**Computed Young's modulus, density and entropy at 298 K of crystals of space group P-3m1**

For 16 crystals of space group P-3m1 we calculated the Young's modulus, density and entropy at 298 K with PBEsol in VASP, and the results are gathered in the table below.

| crystal | Young's modulus (GPa) | density (g/cm³) | entropy at 298 K (J/(K·mol of atoms)) |
|---|---|---|---|
| RbAu3Se2 | 18.9 | 8.238 | 51.7 |
| Ca3Bi2 | 37.7 | 5.291 | 43.8 |
| BaCd2Sb2 | 42.2 | 6.365 | 48.9 |
| Li2MgAg3 | 47.4 | 6.245 | 35.6 |
| Mg3As2 | 67.5 | 3.521 | 31.6 |
| CaMg2Sb2 | 67.8 | 3.960 | 35.9 |
| LuMg3Sc2 | 69.4 | 3.999 | 35.0 |
| MgPb2Se3 | 73.9 | 7.269 | 45.2 |
| Cd2SnS3 | 81.8 | 5.788 | 39.2 |
| SrAl2Si2 | 96.5 | 2.965 | 26.9 |
| Sc3AuRh2 | 111.1 | 8.674 | 38.0 |
| La2O3 | 118.3 | 6.789 | 26.0 |
| Al3Cu2 | 130.3 | 4.754 | 28.3 |
| ScAl2Ni3 | 170.5 | 5.920 | 28.4 |
| Al3Rh2Ru | 319.5 | 8.203 | 24.1 |
| RhRu | 398.2 | 12.615 | 29.0 |

The highest Young's modulus in the table belongs to RhRu (398.2 GPa), and the lowest to RbAu3Se2 (18.9 GPa). The Young's modulus and the entropy at 298 K broadly move in opposite directions here, with a higher Young's modulus typically paired with a lower entropy at 298 K. The tendency does not hold for MgPb2Se3 and Li2MgAg3. Although the Young's modulus of MgPb2Se3 is higher (73.9 GPa against 47.4 GPa), its entropy at 298 K is higher than that of Li2MgAg3 (45.2 J/(K·mol of atoms) against 35.6 J/(K·mol of atoms)). Cd2SnS3 and Mg3As2 also go against the tendency. The Young's modulus of Cd2SnS3 is higher at 81.8 GPa, compared with 67.5 GPa for Mg3As2, but its entropy at 298 K is higher, 39.2 J/(K·mol of atoms) against 31.6 J/(K·mol of atoms).